# Results for crystals that contain tellurium: elastic constant C44 and band gap

For 7 crystals that contain tellurium, the elastic constant C44 and band gap were calculated with LDA using CP2K, and the results are given below.

<table>
<tr><th>crystal</th><th>C44 (GPa)</th><th>band gap (eV)</th></tr>
<tr><td>Zn4TeSe3 (P3m1)</td><td>23.76</td><td>0.45</td></tr>
<tr><td>Mo2Te3Se (P-3m1)</td><td>20.09</td><td>0.40</td></tr>
<tr><td>As2Te2S (R-3m)</td><td>19.01</td><td>0.57</td></tr>
<tr><td>ZnCdTeSe (P3m1)</td><td>16.43</td><td>0.63</td></tr>
<tr><td>Sn2TeSeS2 (P3m1)</td><td>8.87</td><td>0.00</td></tr>
<tr><td>SnPb3Te3Se (P4/mmm)</td><td>17.37</td><td>0.00</td></tr>
<tr><td>GaTe (rock salt)</td><td>19.50</td><td>0.00</td></tr>
</table>

No clear relation between the elastic constant C44 and the band gap is seen in this table.